This table holds calculated densities of states near the Fermi level for 14 crystals that contain bismuth. The calculations were done in FLEUR MaX-R8.1 at the LDA level. Structural relaxation was done beforehand, with PBEsol. The mean atomic mass is given by the formula of each crystal and was not computed.

```
crystal           structure  mean atomic mass (u)  DOS within 0.2 eV of the Fermi level (states/eV per atom)
TlBiO3     cubic perovskite                 92.27                                                      0.394
In2BiF               P4/nmm                114.40                                                      0.255
CaCu2Bi2              P-3m1                117.03                                                      0.367
LuInRh2Bi              I4mm                140.92                                                      0.446
GaBi            zinc blende                139.35                                                      0.115
RbMnBi               P4/nmm                116.46                                                      0.816
MgPdBi         half-Heusler                113.23                                                      0.380
RbBiO3     cubic perovskite                 68.49                                                      0.419
SrMgCuBi2              P3m1                118.69                                                      0.445
Cu3BiP                 Pmm2                 86.12                                                      0.369
CuAgPdBi               P3m1                121.70                                                      0.396
InAg7AuBi                Pm                127.59                                                      0.287
Cu2SnBi                Pmmn                113.70                                                      0.387
BaNi2BiAs              I4mm                107.72                                                      0.725
```

Of the crystals in the table, RbMnBi has the highest density of states near the Fermi level (0.816 states/eV per atom) and GaBi the lowest (0.115 states/eV per atom). For this set of crystals, the mean atomic mass and the density of states near the Fermi level appear to vary independently of each other. Compare RbMnBi and SrMgCuBi2. Their mean atomic mass is close (116.46 u against 118.69 u), their density of states near the Fermi level is not (0.816 states/eV per atom against 0.445 states/eV per atom).